# Computed formation energy and density of states at the Fermi level for crystals of three elements

Table 1 lists the formation energy and density of states at the Fermi level of 7 crystals of three elements. I calculated all values with PBE in Quantum ESPRESSO 7.5.

| crystal | structure | formation energy (eV/atom) | DOS at the Fermi level (states/eV per atom) |
|---|---|---|---|
| NiIrSi | half-Heusler | 0.02 | 0.863 |
| ZnCuO2 | P3m1 | -0.89 | 0.634 |
| Al5Co3Ni2 | Cmmm | -0.58 | 0.568 |
| Zr3HfN4 | P4/mmm | -1.75 | 0.314 |
| HfNbN2 | Pmmn | -1.41 | 0.297 |
| NiPtSi2 | Pmc2_1 | -0.58 | 0.240 |
| Mg6Si2B | P-62m | 0.04 | 0.206 |

In this table I find no clear relation between the density of states at the Fermi level and the formation energy. I find the highest density of states at the Fermi level for NiIrSi (0.863 states/eV per atom) and the lowest density of states at the Fermi level for Mg6Si2B (0.206 states/eV per atom).